Each row of the table below is one of 10 sheets that contain tin. The columns give the band gap, electron affinity and ionisation energy, which we calculated with HSE03 in VASP. As a first step, done beforehand, the crystal structures had been relaxed with PBE.

\begin{tabular}{lrrr}
\hline
crystal & band gap (eV) & electron affinity (eV) & ionisation energy (eV) \\
\hline
ZrSn2S6 & 1.6 & 5.59 & 7.17 \\
PtSnSe4 & 1.4 & 4.59 & 6.01 \\
HfSn3SeS7 & 1.3 & 5.77 & 7.05 \\
SnSe2 & 1.3 & 5.22 & 6.49 \\
TiSn2S6 & 1.2 & 5.71 & 6.92 \\
ZrSn3SeS7 & 1.2 & 5.82 & 7.02 \\
ZrTiSnS6 & 1.1 & 5.78 & 6.92 \\
TiSn3SeS7 & 1.1 & 5.87 & 6.96 \\
ZrSnS4 & 0.9 & 6.22 & 7.12 \\
TiSnS4 & 0.6 & 6.29 & 6.86 \\
\hline
\end{tabular}

Next we compared the band gap with the electron affinity. Crystals with a larger band gap mostly had a smaller electron affinity, though not in every case. Not all crystals followed this. Compared with PtSnSe4, ZrSn2S6 had a larger band gap, 1.6 eV against 1.4 eV, and still a larger electron affinity, 5.59 eV against 4.59 eV.